Here we look at 9 crystals of four elements. Their minimum direct gap, effective hole mass and volume per atom, as listed below, are results of calculations with PBEsol, performed in Quantum ESPRESSO 7.5.

```
crystal	minimum direct gap (eV)	hole mass (mₑ)	volume per atom (Å³)
Hf4NiPt3Ge4 (R3m)	1.3	0.414	18.4
Al2InB3N6 (P3m1)	0.8	1.128	8.8
BaCa2Ti3O9 (Cmmm)	2.1	1.137	11.8
Ba2HfTiO6 (Fm-3m)	2.5	1.161	13.4
K2MgCl2F2 (I4/mmm)	5.3	1.641	23.0
Li2TiWO6 (R3)	3.7	1.742	10.4
Zn2Al3InO8 (R-3m)	2.9	1.746	10.3
Na2NbBiO6 (R-3)	1.6	3.913	12.5
LiLa4AuO8 (Cmmm)	1.8	4.173	14.4
```

In this table, volume per atom and minimum direct gap show no clear relation to each other.